We calculated the mean nearest-neighbour distance and density of states near the Fermi level for 13 crystals of space group P-6m2 with PBE in GPAW, and the results are listed below. Unlike the other columns, the mean atomic mass is not calculated from the crystal structure but from the formula alone.

| crystal | mean atomic mass (u) | mean nearest-neighbour distance (Å) | DOS within 0.2 eV of the Fermi level (states/eV per atom) |
|---|---|---|---|
| Mg2MoN2F | 31.93 | 2.015 | 0.4 |
| TiWN2 | 64.93 | 2.158 | 0.2 |
| Nb2CO | 53.46 | 2.247 | 0.1 |
| V4ZnPbC2 | 62.55 | 2.249 | 0.8 |
| Cd3Pb3B2C2 | 100.45 | 2.421 | 0.4 |
| Ag6SeC | 92.28 | 2.483 | 0.3 |
| VTl2CS | 100.75 | 2.499 | 0.5 |
| InNi3Bi | 99.98 | 2.543 | 0.7 |
| CuRu3 | 91.69 | 2.629 | 0.7 |
| CuIr3 | 160.05 | 2.686 | 1.1 |
| CuAuSn2 | 124.48 | 2.688 | 0.4 |
| BaAlGe | 78.98 | 2.900 | 0.5 |
| MgPb3 | 161.48 | 3.311 | 0.5 |

As a general tendency, the mean atomic mass is higher where the mean nearest-neighbour distance is larger. Here is one case that does not fit: the mean nearest-neighbour distance is 2.900 Å for BaAlGe and 2.499 Å for VTl2CS, while the mean atomic mass is 78.98 u for BaAlGe and 100.75 u for VTl2CS, so BaAlGe has the lower mean atomic mass of the two. The mean nearest-neighbour distance runs from 2.015 Å for Mg2MoN2F up to 3.311 Å for MgPb3.